The table below lists the distance to the site's neighbours and substitution energy of 14 point defects in crystals that contain tellurium, which I calculated with rev-vdW-DF2 in VASP.

| crystal | crystal structure | defect | mean distance to neighbours (Å) | substitution energy (eV) |
|---|---|---|---|---|
| VMoTe3Se | P3m1 | P-doped, cell of 24 atoms | 2.39 | 0.4 |
| Mo4Te5S3 | Pm | Se-doped, cell of 24 atoms | 2.54 | 0.5 |
| NbWTe4 | P-6m2 | As-doped, cell of 24 atoms | 2.56 | 0.6 |
| WMoTe2S2 | P-6m2 | Se-doped, cell of 24 atoms | 2.58 | 0.4 |
| PtMoTeSe3 | P3m1 | As-doped, cell of 24 atoms | 2.58 | 0.3 |
| Mo4Te3SeS4 | P3m1 | Br-doped, cell of 36 atoms | 2.64 | 0.2 |
| MoTe2 | P6_3/mmc | Fe-doped, −2% biaxial strain in the (0001) plane, cell of 24 atoms | 2.65 | 1.5 |
| WMoTe4 | P-6m2 | Cr-doped, cell of 24 atoms | 2.66 | 0.7 |
| WMoTe3S | P3m1 | Al-doped, cell of 24 atoms | 2.80 | 2.0 |
| WMo3Te6Se2 | P-6m2 | I-doped, cell of 36 atoms | 2.81 | 1.0 |
| TiMoTe2S2 | P-6m2 | In-doped, cell of 24 atoms | 2.98 | 3.4 |
| Sb2Te2Se | P-1 | Cl-doped, cell of 30 atoms | 3.13 | −0.3 |
| GeSb4Te7 | P-3m1 | Pb-doped, cell of 48 atoms | 3.18 | −0.3 |
| SnBiSbTe4 | R3m | Zn-doped, cell of 28 atoms | 3.24 | 0.3 |

I split the table into the 3 crystals that contain antimony and the remainder. The mean substitution energy is −0.1 eV in the first group and 1.0 eV in the second. Comparing distance to the site's neighbours with substitution energy across these crystals gives no recognisable trend. All defects here are neutral. Their energies refer to atoms exchanged with the pure elements.